For 8 crystals of space group Pmmm that contain oxygen, the volume per atom, lattice parameter b and lattice parameter c were calculated with PET-OMAD-S+D3(BJ), using UPET, and are listed below. The mean atomic mass requires no calculation. It is fixed by the formula.

```
crystal,mean atomic mass (u),volume per atom (Å³),b (Å),c (Å)
HfSn3O8,55.22,10.713,5.0478,7.1939
ZrHfGe2O8,45.25,10.987,6.5495,6.5929
HfTi3O8,37.51,10.697,6.5279,6.5411
HfTiSi2O8,34.21,9.583,6.2871,6.3626
Si3GeO8,23.74,8.143,5.9763,6.0036
Mg3ZnO4,25.29,9.240,4.1930,5.9320
SrHfTiPbO6,61.72,12.624,5.5947,5.6327
SrCaTiSnO6,39.03,12.143,5.5418,5.5595
```

Of all entries, SrHfTiPbO6 has the largest volume per atom (12.624 Å³) and Si3GeO8 the smallest volume per atom (8.143 Å³). The volume per atom and the mean atomic mass tend to rise together: where the volume per atom is larger, the mean atomic mass is mostly higher as well. SrCaTiSnO6 and HfSn3O8 depart from this tendency. The volume per atom of SrCaTiSnO6 is larger (12.143 Å³ against 10.713 Å³), but its mean atomic mass is lower (39.03 u against 55.22 u). A similar volume per atom does not imply a similar mean atomic mass: HfSn3O8 has 10.713 Å³ and 55.22 u, HfTi3O8 has 10.697 Å³ and 37.51 u.